## Values of minimum direct gaps across crystals of two elements

We ran PBE calculations in FLEUR on 10 crystals of two elements and collected their minimum direct gaps in the table below. Keep in mind that the geometries were taken from a PBEsol relaxation done beforehand. The mean atomic mass column is taken from the formula, not from any of the runs.

```
crystal,structure,minimum direct gap (eV),mean atomic mass (u)
TlBr,rock salt,1.964,142.14
SiSn,P6_3/mmc,0.314,73.40
SiGe7,C2/m,0.225,67.06
LaCl3,P6_3/m,4.015,61.31
LuF3,P-3c1,8.153,57.99
ZnS,P6_3mc,2.253,48.72
K3As,P6_3/mmc,0.260,48.05
GeS2,I-42d,2.691,45.58
Si5Sn,I-4m2,0.288,43.19
NaCl,P6_3/mmc,4.836,29.22
```

The largest minimum direct gap belongs to LuF3, with 8.153 eV, and the smallest minimum direct gap to SiGe7, with 0.225 eV. Plotting the mean atomic mass against the minimum direct gap for this set gives no clear pattern. If we take only the 3 crystals that contain silicon, the minimum direct gap averages 0.276 eV. Over the remaining crystals it averages 3.453 eV.